**Computed transverse speed of sound and Young's modulus for crystals of three elements**

The table holds 11 crystals of three elements with their transverse speed of sound and Young's modulus, all calculated with MACE-MPA-0 using MACE.

| crystal | structure | transverse speed of sound (km/s) | Young's modulus (GPa) |
|---|---|---|---|
| MnCoNi6 | P4/mmm | 3.4 | 256.7 |
| NiRuSi2 | P2_1 | 3.4 | 223.9 |
| YIn2N3 | P-3m1 | 3.3 | 202.1 |
| In2Si3O9 | P6_3/mcm | 3.2 | 119.8 |
| ZrHf3O8 | P-1 | 3.2 | 232.2 |
| CoNiCu | Cm | 2.8 | 182.6 |
| Sc5PtSb3 | P6_3/mcm | 2.4 | 101.4 |
| MnZnSe2 | P-6m2 | 1.6 | 35.2 |
| CaAg2O2 | C2/c | 1.5 | 29.7 |
| SiSn2Pb | R3m | 1.4 | 30.7 |
| ZrP2S6 | Fdd2 | 1.2 | 8.9 |

- On the whole the Young's modulus goes up with the transverse speed of sound, with some exceptions.
- Compare YIn2N3 and ZrHf3O8. The transverse speed of sound of YIn2N3 is higher (3.3 km/s against 3.2 km/s), and still its Young's modulus is lower (202.1 GPa against 232.2 GPa).
- Averaged over the 3 crystals that contain nickel, the Young's modulus is 221.1 GPa. For the rest it is 95.0 GPa.
- The Young's modulus of MnCoNi6, 256.7 GPa, is the highest Young's modulus here, while that of ZrP2S6, 8.9 GPa, is the lowest Young's modulus.